## Tellurium vacancies in crystals that contain tellurium: gap between filled and empty levels, outward shift of the neighbours and maximum shift of a host atom

The table lists the gap between filled and empty levels, outward shift of the neighbours and maximum shift of a host atom of 15 tellurium vacancies in crystals that contain tellurium, calculated with PBEsol in GPAW 26.7.0.

```
crystal       crystal structure                                                defect  gap between filled and empty levels (eV)  mean outward shift of neighbours (Å)  max. shift of a host atom (Å)
AgAuTe4                    P2/c            Te vacancy (4-fold site), cell of 23 atoms                                     0.000                                   0.1                            0.3
GeSnTe2                  P4/mmm  Te vacancy (next to 2 Ge and 4 Sn), cell of 31 atoms                                     0.000                                  −0.2                            0.3
Ge3SnTe4                     Cm            Te vacancy (site 3 of 4), cell of 31 atoms                                     0.000                                  −0.7                            3.3
Mg3TeC                    Pm-3m                          Te vacancy, cell of 39 atoms                                     0.015                                   0.0                            0.0
GeTe                        R3m                          Te vacancy, cell of 31 atoms                                     0.238                                  −0.2                            0.7
Ge2Sb4Te5Se3                  –     Te vacancy (site 1 of 5), sheet, cell of 27 atoms                                     0.262                                  −0.1                            0.3
KNaLi2Te2                  Pmma            Te vacancy (site 1 of 2), cell of 23 atoms                                     0.298                                   0.0                            0.1
Ga7Te10                     R32            Te vacancy (site 1 of 5), cell of 33 atoms                                     0.345                                  −0.5                            0.5
BiSb3Te6                      –     Te vacancy (site 5 of 6), sheet, cell of 19 atoms                                     0.420                                  −0.1                            0.2
Bi3SbTe6                      –     Te vacancy (site 5 of 6), sheet, cell of 19 atoms                                     0.420                                  −0.1                            0.2
Bi2Te3                        –     Te vacancy (6-fold site), sheet, cell of 34 atoms                                     0.425                                  −0.1                            0.1
LiGaTe2                   P-4m2                          Te vacancy, cell of 31 atoms                                     0.425                                  −0.2                            0.7
MoTe2                         –                   Te vacancy, sheet, cell of 35 atoms                                     0.864                                  −0.1                            0.2
ZnCdTe2                    P3m1  Te vacancy (next to 3 Cd and 1 Zn), cell of 35 atoms                                     1.048                                  −0.4                            0.8
MgZn2TeSe2               Cmc2_1                          Te vacancy, cell of 23 atoms                                     1.215                                  −0.1                            1.2
```

Of the crystals, 4 contain germanium. Their mean gap between filled and empty levels is 0.125 eV, against 0.498 eV for the rest. No clear link between gap between filled and empty levels and maximum shift of a host atom appears here.